# Computed values of effective electron mass and formation energy for crystals of three elements

Calculations with optB86b-vdW, run in VASP 6.6.1, provide the effective electron mass and formation energy of the 11 crystals of three elements listed below.

| crystal | electron mass (mₑ) | formation energy (eV/atom) |
|---|---|---|
| Ga2TeSe (R3m) | 0.103 | -0.42 |
| Li2SiN2 (I4/mmm) | 0.355 | -0.48 |
| Li2GeN2 (I4/mmm) | 0.433 | -0.23 |
| ScInN2 (R-3m) | 0.712 | -0.98 |
| MoTeSe (R3m) | 0.584 | -0.45 |
| Li2CN2 (I4/mmm) | 0.735 | -0.77 |
| YAlO3 (cubic perovskite) | 0.464 | -3.51 |
| Al2TeSe (R3m) | 0.364 | -0.52 |
| ZrGeO4 (P-4m2) | 0.257 | -2.53 |
| HfSiC2 (P6_3mc) | 0.508 | -0.07 |
| Mg5Se3S2 (I-4m2) | 0.226 | -1.39 |

The formation energy and the effective electron mass show no evident connection across these crystals. Replacing one element by its heavier congeners gives Li2CN2 0.735 mₑ, Li2SiN2 0.355 mₑ, Li2GeN2 0.433 mₑ, and the effective electron mass changes direction along the way.